Calculated change in volume per atom and distance to the site's neighbours for point defects in crystals that contain titanium

The table below lists change in volume per atom and distance to the site's neighbours for 15 point defects in crystals that contain titanium, calculated with PET-OMat-S in UPET 0.3.1.

| crystal | crystal structure | defect | change in volume (%) | mean distance to neighbours (Å) |
|---|---|---|---|---|
| TiVO4 | Cmmm | Al-doped, cell of 24 atoms | -2.3 | 1.935 |
| Ti4NiRu5 | P4/mmm | 20% Fe | -1.6 | 2.729 |
| TiAl4Cu | Cmmm | Fe-doped, cell of 24 atoms | -1.3 | 2.586 |
| Ti4Nb3Al9 | P4/mmm | Mn-doped, cell of 32 atoms | -0.8 | 2.804 |
| HfTi2CN2 | P3m1 | Na-doped, cell of 24 atoms | -0.4 | 2.319 |
| TiNiSi2 | Pmmm | Co-doped, cell of 32 atoms | -0.1 | 2.606 |
| TiReSi | P-62m | Mo-doped, cell of 27 atoms | 0.4 | 2.495 |
| Sr2TiGeO6 | Fm-3m | N-doped, cell of 40 atoms | 0.6 | 1.878 |
| TiZn | CsCl type | Hf-doped, cell of 32 atoms | 1.1 | 2.783 |
| TiSi2C3 | P3m1 | Zr-doped, cell of 48 atoms | 1.1 | 2.120 |
| ZrTiH2 | Pmmm | Hf-doped, cell of 32 atoms | 1.3 | 1.996 |
| TiFeH2 | Cmmm | 12.5% Al | 2.6 | 2.062 |
| HfTiN2 | P4/mmm | 6.25% P | 3.4 | 2.400 |
| ZrTiVN3 | P3m1 | 8.33% Cl | 5.4 | 2.449 |
| Ba2SrTi3O9 | P4mm | 11.1% Cl | 12.3 | 2.741 |

The data show no consistent pattern between distance to the site's neighbours and change in volume per atom.